The table below lists 6 point defects in crystals that contain molybdenum. For each crystal it gives the density of states near the Fermi level and distance to the site's neighbours. All values were calculated with GFN1-xTB in tblite.

```
crystal   crystal structure                      defect  DOS within 0.4 eV of the Fermi level (states/eV per atom)  mean distance to neighbours (Å)
ReWMo2S8                  –             16.7% Nb, sheet                                                        0.1                           2.4239
TaW2MoS8              P-6m2  Te-doped, cell of 36 atoms                                                        0.2                           2.7440
ReMo3S8                Pmm2                    6.25% Cl                                                        0.3                           2.8501
NbMoS4                    –               25% Bi, sheet                                                        0.4                           2.6107
Mo6SnS8                 R-3                    12.5% Se                                                        0.6                           2.6078
TiMoS4                P-6m2  As-doped, cell of 24 atoms                                                        0.8                           2.6309
```

Which crystal has the largest distance to the site's neighbours? The answer is ReMo3S8 with 6.25% Cl, with 2.8501 Å. The smallest distance to the site's neighbours is found for ReWMo2S8 with 16.7% Nb, with 2.4239 Å. The distance to the site's neighbours and the density of states near the Fermi level do not follow each other in any clear way. Knowing one does not tell you the other in this table.